# Table of surface energy and mean nearest-neighbour distance for films that contain zirconium

Below you find the surface energy and mean nearest-neighbour distance for 9 films that contain zirconium. The numbers are calculated values. We used rigid-ion Morse in LAMMPS.

| crystal | crystal structure | film | surface energy (J/m²) | mean nearest-neighbour distance (Å) |
|---|---|---|---|---|
| BaSrZr2O6(100) | I-42m | 5.9 Å | 1.780 | 2.152 |
| CaZrO3(100) | Pnma | 8.7 Å | 2.061 | 2.122 |
| ZrO2(100) | P2_1/c | 10.1 Å | 2.673 | 2.093 |
| Sr2ZrTiO6(100) | I4/m | 5.7 Å | 1.518 | 2.030 |
| MgZr2O5(001) | Cmcm | 15.6 Å | 2.528 | 2.022 |
| ZrGeO4(010) | Cmmm | 10.1 Å | 2.192 | 1.921 |
| ZrTiO4(100) | C2/m | 18.2 Å | 1.280 | 1.918 |
| ZrGe2O6(11-20) | P-31m | 9.8 Å | 2.122 | 1.861 |
| ZrSiO4(001) | I4_1/a | 7.8 Å | 1.715 | 1.717 |

The largest mean nearest-neighbour distance belongs to BaSrZr2O6(100) (2.152 Å). The smallest mean nearest-neighbour distance belongs to ZrSiO4(001) (1.717 Å). There is no clear link between the surface energy and the mean nearest-neighbour distance here.